The data set covers 17 crystals that contain niobium. For each of them the mean nearest-neighbour distance and minimum optical phonon frequency were calculated in MACE with MACE-MPA-0, and the results are listed in the table.

| crystal | structure | mean nearest-neighbour distance (Å) | min. optical phonon at Γ (cm⁻¹) |
|---|---|---|---|
| Nb2Mo3 | C2/m | 2.76 | 151.13 |
| Li2NbF6 | P-31m | 2.04 | 139.01 |
| LaYNb2O8 | C2 | 1.99 | 111.25 |
| Na2NbBiO6 | R3 | 2.10 | 108.31 |
| Ti3Nb2N5 | R-3m | 2.13 | 100.02 |
| Zr2Hf4NbN7 | C2/m | 2.23 | 85.53 |
| ZrNbGe2O6 | Amm2 | 1.96 | 73.14 |
| TiNbAl2 | Heusler | 2.80 | 26.10 |
| TaNbSe5 | Pm | 2.49 | −35.45 |
| BaSrNb2O6 | Fm-3m | 2.23 | −51.07 |
| Nb2FePt3 | R-3m | 2.66 | −51.48 |
| TaNb2CN2 | C2/m | 2.21 | −101.24 |
| Hf2TiNbO8 | P-4m2 | 2.01 | −134.95 |
| LiNb2AlO6 | Pmm2 | 1.91 | −145.33 |
| KCaNbPbO6 | F-43m | 2.20 | −202.97 |
| NbPb2BiO6 | P4/mmm | 2.24 | −265.31 |
| CsKNb2O6 | P4/mmm | 2.23 | −295.37 |

The mean nearest-neighbour distance is largest for TiNbAl2, with 2.80 Å, and smallest for LiNb2AlO6, with 1.91 Å. No clear trend connects the mean nearest-neighbour distance with the minimum optical phonon frequency here. Zr2Hf4NbN7 and TaNb2CN2 have nearly the same mean nearest-neighbour distance, 2.23 Å and 2.21 Å, but clearly different minimum optical phonon frequencies, 85.53 cm⁻¹ and −101.24 cm⁻¹.

Some frequencies in the phonon tables are listed as negative numbers. These represent imaginary frequencies, which indicate that the structure is not stable in this form.